The following table contains the calculated elastic constant C13, Young's modulus and elastic constant C33 for 10 crystals of three elements. All values were obtained with BLYP in SIESTA.

```
crystal,structure,C13 (GPa),Young's modulus (GPa),C33 (GPa)
Cs2HI,P4/mbm,4.4,12,27
Cs2IF,P4/mbm,5.6,11,37
CaZrSb2,R-3m,35.9,72,78
Li4CdP2,R-3m,8.2,45,87
Sc2PI3,P4/mmm,11.4,62,113
CaZrP2,R-3m,44.6,125,131
Sc2PBr3,P4/mmm,12.1,74,145
Al4AsP3,R3m,30.6,115,149
MgZrN2,P3m1,56.1,163,304
ZrRuC,P-62m,156.4,263,356
```

- Among these crystals, the Young's modulus reached its maximum of 263 GPa for ZrRuC and its minimum of 11 GPa for Cs2IF.
- A tendency was seen for the Young's modulus to be higher in crystals with a higher elastic constant C13.
- An exception was Cs2IF, whose elastic constant C13 of 5.6 GPa exceeded the 4.4 GPa of Cs2HI, while its Young's modulus of 11 GPa was lower than the 12 GPa of Cs2HI.